For 11 crystals with the Heusler structure that contain ruthenium, we calculated the linear thermal expansion coefficient at 300 K, formation energy and lattice parameter a with PET-OMAD-S as implemented in UPET.

| crystal | linear thermal expansion at 300 K (×10⁻⁶/K) | formation energy (eV/atom) | a (Å) |
|---|---|---|---|
| LiIn2Ru | 12.9 | -0.17 | 6.43 |
| V2RuW | 6.1 | -0.21 | 6.02 |
| AlRu2Mo | 7.8 | -0.31 | 6.05 |
| LiGa2Ru | 14.8 | -0.34 | 5.98 |
| LuRu2Sn | 9.1 | -0.41 | 6.46 |
| Ga2IrRu | 10.2 | -0.42 | 6.00 |
| TiNbRu2 | 7.5 | -0.46 | 6.19 |
| LiAl2Ru | 11.8 | -0.47 | 5.97 |
| LuTiRu2 | 9.2 | -0.48 | 6.33 |
| NbAlRu2 | 6.4 | -0.64 | 6.12 |
| TiAlRu2 | 7.9 | -0.77 | 6.02 |

The data give no clear sign that the linear thermal expansion coefficient at 300 K depends on the lattice parameter a.